The following table gives density and Debye temperature for 7 crystals of space group R-3. The values were obtained from r2SCAN+D3(BJ) calculations performed with the unnamed plane-wave code.

```
crystal  density (g/cm³)  elastic Debye temperature (K)
NaTaO3               6.6                          379.2
Lu2O3                9.3                          393.1
NaNbO3               4.3                          462.5
MgSnO3               5.7                          579.8
MgGeO3               5.0                          732.0
MgTiO3               3.9                          762.5
Al2O3                3.8                          978.3
```

- As a rule, though not without exception, the crystals with a higher density show a lower Debye temperature.
- Lu2O3 and NaTaO3 run against this tendency. The density of Lu2O3 is higher (9.3 g/cm³ against 6.6 g/cm³), yet its Debye temperature is higher (393.1 K against 379.2 K).
- In terms of Debye temperature, Al2O3 (978.3 K) and NaTaO3 (379.2 K) mark the two ends of the range.